This record gives calculated maximum shift of a host atom and outward shift of the neighbours for 6 point defects in crystals that contain antimony. The calculations were run in MACE with MACE-MPA-0.

```
crystal   crystal structure                                                       defect  max. shift of a host atom (Å)  mean outward shift of neighbours (Å)
In2SbAs                 R3m  As-on-In antisite (next to 1 As and 3 Sb), cell of 28 atoms                           0.11                                  -0.1
Li3Sb            Cu3Au type                   Li vacancy (site 2 of 2), cell of 31 atoms                           0.14                                   0.0
Al2InSb3               P3m1            In-on-Al antisite (site 2 of 2), cell of 24 atoms                           0.15                                   0.1
GaBSb2                  R3m          Sb vacancy (next to 1 B and 3 Ga), cell of 27 atoms                           0.71                                  -0.4
Al5Sb2P3                R3m                    P vacancy (site 1 of 3), cell of 39 atoms                           1.47                                  -0.4
Ga3SbAsP               P3m1          Ga vacancy (next to 3 P and 1 Sb), cell of 23 atoms                           2.18                                  -0.5
```

The largest maximum shift of a host atom in the table belonged to the Ga vacancy in Ga3SbAsP, at 2.18 Å, and the smallest to the As-on-In antisite in In2SbAs, at 0.11 Å. In most cases, the crystals with the larger outward shift of the neighbours showed the smaller maximum shift of a host atom. Against the tendency, the In-on-Al antisite in Al2InSb3 shows a larger outward shift of the neighbours than the As-on-In antisite in In2SbAs (0.1 Å vs. -0.1 Å), while its maximum shift of a host atom is larger (0.15 Å vs. 0.11 Å).